## Calculated net spin moments per atom of crystals of space group P4/mmm

Below are calculated values for 18 crystals of space group P4/mmm. The table gives the net spin moments per atom, computed with SCAN in VASP 6.6.1. Relaxation of the structures was done earlier, with PBEsol. The mean atomic mass comes from the formula, not from the calculations.

\begin{tabular}{lrr}
\hline
crystal & net moment per atom (μB) & mean atomic mass (u) \\
\hline
MnPt & 0.000 & 125.01 \\
La2AlRuO6 & 0.100 & 50.19 \\
KRuSn2O6 & 0.500 & 47.36 \\
La3TiAl2O9 & 0.051 & 44.17 \\
Sr2TiMnO6 & 0.300 & 37.40 \\
La2FeSiO6 & 0.322 & 45.77 \\
Co5Pd & 1.572 & 66.85 \\
Ta2CoRu & 0.000 & 130.48 \\
Zr2FePbO6 & 0.400 & 54.15 \\
MnCo & 1.233 & 56.94 \\
Co3Pd & 1.477 & 70.80 \\
La2NiSnO6 & 0.200 & 55.12 \\
Fe2CoNi & 2.106 & 57.33 \\
FeNi & 1.726 & 57.27 \\
GdV2PbO5 & 1.134 & 60.70 \\
ScCrGa2 & 0.728 & 59.10 \\
Fe2CoPd5 & 1.292 & 87.84 \\
BaSrRu2O6 & 0.000 & 52.31 \\
\hline
\end{tabular}

A similar mean atomic mass does not mean a similar net spin moment per atom. MnCo has 56.94 u and Fe2CoNi has 57.33 u, but their net spin moments per atom are 1.233 μB and 2.106 μB. Across these crystals, the mean atomic mass says little about the net spin moment per atom. Of the crystals in the table, 3 contain palladium. They average 1.447 μB in net spin moment per atom. The remaining crystals average 0.587 μB.